The mean nearest-neighbour distance and density given below for 11 crystals of space group Pm were obtained from PBEsol calculations performed with VASP. We note that the mean atomic mass follows from the composition and was not computed.

\begin{tabular}{lrrr}
\hline
crystal & mean nearest-neighbour distance (Å) & mean atomic mass (u) & density (g/cm³) \\
\hline
CoPt3Si4 & 2.353 & 94.6 & 11.248 \\
Ni2Ir2SiGe3 & 2.370 & 93.5 & 11.112 \\
CuAg5Bi2 & 2.823 & 127.6 & 11.084 \\
Ni2Ir2Si3Ge & 2.344 & 82.3 & 10.266 \\
Co4SiGe3 & 2.300 & 60.2 & 8.106 \\
TiV3Pd4Si4 & 2.424 & 61.6 & 7.384 \\
Fe3CoSe2S2 & 2.196 & 56.1 & 7.134 \\
Ga4In3TlC6 & 2.046 & 64.3 & 7.033 \\
LaLuAl2O6 & 1.942 & 46.4 & 6.417 \\
AlGa3As3N & 2.190 & 59.4 & 5.092 \\
Li6AsPO8 & 1.748 & 17.2 & 2.841 \\
\hline
\end{tabular}

- Crystals with a higher mean atomic mass generally also have a higher density, although the trend is not without exceptions.
- Ga4In3TlC6 and Co4SiGe3 provide a counterexample. The mean atomic mass of Ga4In3TlC6 is higher (64.3 u against 60.2 u), but the density of Ga4In3TlC6 is lower (7.033 g/cm³ against 8.106 g/cm³).
- That Ga4In3TlC6 is less dense than Co4SiGe3 in spite of its heavier atoms is explained by the room these atoms occupy: the volume per atom of Ga4In3TlC6 is 15.2 Å³, against 12.3 Å³. With density defined as mean atomic mass over volume per atom, this is sufficient to reverse the order.
- CoPt3Si4 shows the highest density of all entries, 11.248 g/cm³. At the other end of the range lies Li6AsPO8, with 2.841 g/cm³.